**Crystals of space group P-6m2 and their density and mean nearest-neighbour distance**

For this table we took 10 crystals of space group P-6m2 and ran SevenNet-0 calculations in SevenNet to get their density and mean nearest-neighbour distance. The mean atomic mass was simply worked out from each formula and was not part of the calculated results.

| crystal | density (g/cm³) | mean atomic mass (u) | mean nearest-neighbour distance (Å) |
|---|---|---|---|
| RhRu5 | 12.0 | 101.38 | 2.69 |
| WMoC2 | 12.0 | 75.95 | 2.20 |
| Cr2SbTe | 6.8 | 88.34 | 2.78 |
| Zn2TeSe | 6.4 | 84.33 | 2.77 |
| LiNi6P4 | 6.2 | 43.91 | 2.29 |
| BaSrZr2Te6 | 5.8 | 117.30 | 3.10 |
| GaInBi2S6 | 5.2 | 79.49 | 2.57 |
| RbSrCO3F | 3.5 | 36.01 | 1.86 |
| Si5C | 2.6 | 25.41 | 2.12 |
| KCaCO3F | 2.5 | 22.60 | 1.79 |

We saw mean atomic mass follow density in the main, so that a higher density usually went with a higher mean atomic mass. One exception was WMoC2 against BaSrZr2Te6. WMoC2 had the higher density (12.0 g/cm³ against 5.8 g/cm³), yet its mean atomic mass was lower, 75.95 u against 117.30 u. The lower density of BaSrZr2Te6 compared with WMoC2 came entirely from volume. Its atoms took up 33.8 Å³ each, against 10.5 Å³ for WMoC2, which outweighed their greater mass.